# Comparing density of states near the Fermi level and volume per atom across crystals of two elements

We calculated density of states near the Fermi level and volume per atom for 7 crystals of two elements. The method was BLYP and the program was VASP. The results are collected in the table below. The mean atomic mass follows from the formula alone. No calculation of the crystal is needed for it.

| crystal | DOS within 0.2 eV of the Fermi level (states/eV per atom) | mean atomic mass (u) | volume per atom (Å³) |
|---|---|---|---|
| ZrC (rock salt) | 0.152 | 51.62 | 13.522 |
| Al3Cu (I4/mmm) | 0.338 | 36.12 | 15.929 |
| LuB6 (Pm-3m) | 0.123 | 34.26 | 9.869 |
| CuPt (R-3m) | 0.454 | 129.31 | 14.928 |
| Ca3Ga (Fm-3m) | 0.734 | 47.49 | 31.377 |
| YSe (zinc blende) | 0.673 | 83.94 | 34.200 |
| YB6 (Pm-3m) | 0.128 | 21.97 | 10.002 |

Ca3Ga has the highest density of states near the Fermi level in the table, 0.734 states/eV per atom. At the other end, LuB6 has the lowest density of states near the Fermi level, 0.123 states/eV per atom. Compare the columns for density of states near the Fermi level and volume per atom. Where the density of states near the Fermi level is higher, the volume per atom is mostly larger too. CuPt and Al3Cu go against this tendency. CuPt has the higher density of states near the Fermi level of the two (0.454 states/eV per atom and 0.338 states/eV per atom), but its volume per atom of 14.928 Å³ is smaller than that of Al3Cu, which is 15.929 Å³.